### Crystals with the half-Heusler structure that contain gold compared by lattice parameter a and heat capacity at 300 K

The table below lists the lattice parameter a and heat capacity at 300 K of 8 crystals with the half-Heusler structure that contain gold, calculated with PET-OMAD-S in UPET.

```
crystal	a (Å)	isobaric heat capacity at 300 K (J/(K·mol of atoms))
MgAuSb	6.45	24.8
CaAuBi	6.84	24.9
AlGaAu	6.03	24.1
CaAuAs	6.48	25.5
ScAuSn	6.42	24.2
YAuPb	6.74	24.9
LuAuSn	6.57	25.0
ScAuSi	6.12	23.1
```

The highest heat capacity at 300 K in the table belongs to CaAuAs (25.5 J/(K·mol of atoms)), the lowest to ScAuSi (23.1 J/(K·mol of atoms)). Crystals with a larger lattice parameter a mostly have a higher heat capacity at 300 K as well, though not in every case. Against the tendency, CaAuBi shows a larger lattice parameter a than CaAuAs (6.84 Å vs. 6.48 Å), while its heat capacity at 300 K is lower (24.9 J/(K·mol of atoms) vs. 25.5 J/(K·mol of atoms)).